### Debye temperature and bulk modulus of crystals of four elements

For 11 crystals of four elements I computed the Debye temperature and bulk modulus with PET-MAD-S 1.6 in UPET, and the results are collected in the table below. Unlike the other columns, the mean atomic mass is simply worked out from the formula.

```
crystal               elastic Debye temperature (K)  mean atomic mass (u)  bulk modulus (GPa)
CdPbAsP (I2_12_12_1)                            201                   106                52.6
Na2CdAu4S4 (Ibam)                               116                    98                33.3
ZnCdHgS3 (P3m1)                                 211                    79                60.9
ZnSnAsP (I2_12_12_1)                            306                    72                61.9
Li4Ag2BiSb (P4/mmm)                             205                    72                38.1
AlInSbN (Cm)                                    254                    69                54.3
ZrHf2TiN4 (I-4m2)                               537                    69               225.6
ZrTa2SiC4 (P3m1)                                453                    66               190.1
V2WCN2 (P3m1)                                   766                    54               302.9
Al4SbAs2P (Cm)                                  372                    51                64.7
Al4GaP4N (Imm2)                                 556                    32                90.5
```

- The Debye temperature spans from 116 K for Na2CdAu4S4 up to 766 K for V2WCN2.
- Crystals with a higher Debye temperature tend to have a higher bulk modulus as well, though the trend is not strict.
- This does not hold for Li4Ag2BiSb and CdPbAsP: the Debye temperature of Li4Ag2BiSb is higher (205 K compared with 201 K), but its bulk modulus is lower, 38.1 GPa against 52.6 GPa.
- Splitting the table, the 4 crystals that contain nitrogen come to a mean Debye temperature of 528 K, and the others to 266 K.